For each of 9 crystals that contain magnesium, the Young's modulus and minimum direct gap were calculated with WC, using SIESTA 5.4.2, and are entered in the table.

| crystal | structure | Young's modulus (GPa) | minimum direct gap (eV) |
|---|---|---|---|
| MgGeN2 | R-3m | 356 | 2.50 |
| MgZrN2 | R-3m | 322 | 2.04 |
| Mg2Si | antifluorite | 114 | 1.93 |
| MgO | zinc blende | 110 | 3.35 |
| MgZnO2 | Pmc2_1 | 107 | 2.02 |
| MgHgS2 | P-4m2 | 42 | 1.26 |
| Mg5Cd3Se8 | P222 | 41 | 1.79 |
| Mg2HgTe2Se | P3m1 | 33 | 0.81 |
| MgHgTe2 | P3m1 | 30 | 0.48 |

Of all entries, MgO shows the largest minimum direct gap (3.35 eV) and MgHgTe2 the smallest (0.48 eV). In crystals whose Young's modulus is higher, the minimum direct gap is mostly larger. Compare MgZrN2 with MgO: MgZrN2 has the higher Young's modulus (322 GPa against 110 GPa) but the smaller minimum direct gap (2.04 eV against 3.35 eV). Averaged over the 3 crystals that contain mercury, the minimum direct gap is 0.85 eV. The remaining crystals average 2.27 eV.